For 11 crystals of space group Fm-3m I give here the shear modulus, density, lattice parameter a and bulk modulus. The values come from my own calculations with MEAM, run in LAMMPS.

\begin{tabular}{lrrrr}
\hline
crystal & shear modulus (GPa) & density (g/cm³) & a (Å) & bulk modulus (GPa) \\
\hline
MnFeNi6 & 75.2 & 8.52 & 7.12 & 178.3 \\
LiMg3 & 14.1 & 1.50 & 7.06 & 29.7 \\
FeCoNi6 & 86.6 & 8.72 & 7.09 & 188.7 \\
CoPt7 & 69.9 & 20.10 & 7.78 & 268.9 \\
Li3Mg & 6.2 & 0.92 & 6.88 & 16.3 \\
FeCo3 & 76.8 & 8.56 & 5.65 & 213.9 \\
Co7Pt & 86.2 & 10.43 & 7.29 & 214.2 \\
Fe3Co & 79.8 & 8.08 & 5.71 & 195.8 \\
MnFeCo6 & 79.4 & 8.57 & 7.11 & 201.9 \\
Fe3Ni & 66.2 & 8.05 & 5.71 & 172.9 \\
Co7Ni & 92.8 & 8.87 & 7.07 & 210.2 \\
\hline
\end{tabular}

I find the highest shear modulus for Co7Ni and the lowest for Li3Mg, at 92.8 GPa and 6.2 GPa respectively. I see a general tendency for the density to be higher in crystals whose shear modulus is higher. The tendency does not hold for Fe3Co and CoPt7: with 79.8 GPa the shear modulus of Fe3Co is higher than the 69.9 GPa of CoPt7, while the density of Fe3Co, 8.08 g/cm³, is lower than that of CoPt7, 20.10 g/cm³. Taking only the 7 crystals that contain cobalt, I get a mean shear modulus of 81.6 GPa. For the rest the mean is 40.4 GPa.